## Crystals that contain arsenic: Poisson's ratio, longitudinal speed of sound, Young's modulus and Debye temperature

We look at 7 crystals that contain arsenic. Their Poisson's ratio, longitudinal speed of sound, Young's modulus and Debye temperature were calculated with PBEsol. The code was GPAW 26.7.0.

```
crystal        structure  Poisson's ratio  longitudinal speed of sound (km/s)  Young's modulus (GPa)  elastic Debye temperature (K)
ZnCuAs      half-Heusler            0.423                                 4.0                  42.23                          195.4
Ga2AgAsSeS        C222_1            0.342                                 4.4                  66.00                          254.7
K4ZnAs2             R-3m            0.295                                 3.3                  20.88                          182.0
AlInSbAs            P3m1            0.294                                 4.3                  67.57                          250.3
K4CdAsP              R3m            0.289                                 3.4                  21.37                          184.4
Al3SbAs2            P3m1            0.271                                 5.3                  88.71                          338.8
Ga4SbAs3           P-43m            0.258                                 4.6                  93.60                          301.6
```

In this table, longitudinal speed of sound and Debye temperature give the same order of crystals, without exception.